# Table of density of states near the Fermi level, density and volume per atom for crystals of three elements

What follows is a table of density of states near the Fermi level, density and volume per atom for 9 crystals of three elements, computed with CP2K at the LDA level. No calculation is needed for the mean atomic mass, which is obtained from the composition given by the formula.

| crystal | structure | mean atomic mass (u) | DOS within 0.2 eV of the Fermi level (states/eV per atom) | density (g/cm³) | volume per atom (Å³) |
|---|---|---|---|---|---|
| CdCoTe2 | R3m | 106.6 | 0.831 | 6.443 | 27.48 |
| AlNiCu | Imma | 49.7 | 0.484 | 6.955 | 11.88 |
| Ca2Ti2O5 | P4/mmm | 28.4 | 0.347 | 4.079 | 11.57 |
| AlGaCu | Fmmm | 53.4 | 0.328 | 6.202 | 14.30 |
| GaCI | P-3m1 | 69.5 | 0.286 | 6.112 | 18.90 |
| AlCu3Ag4 | Pmm2 | 81.1 | 0.285 | 9.476 | 14.22 |
| ZnSnN2 | P-6m2 | 53.0 | 0.272 | 6.212 | 14.18 |
| Cd4SnS5 | R-3m | 72.9 | 0.113 | 6.002 | 20.16 |
| HgSiF6 | P4/mmm | 42.8 | 0.084 | 4.091 | 17.39 |

Looking at the mean atomic mass and the volume per atom side by side, the two tend to increase together: a higher mean atomic mass mostly comes with a larger volume per atom. One departure from this trend is AlCu3Ag4: its mean atomic mass of 81.1 u is higher than that of GaCI (69.5 u), yet its volume per atom, 14.22 Å³, is smaller than the 18.90 Å³ of GaCI. In addition, the data set shows ZnSnN2 with a higher mean atomic mass than HgSiF6 (53.0 u and 42.8 u, respectively), and ZnSnN2 still ends up with a smaller volume per atom, 14.18 Å³ as opposed to 17.39 Å³. The densities here are likely to be slightly too high, since LDA usually gives volumes a little smaller than measured ones.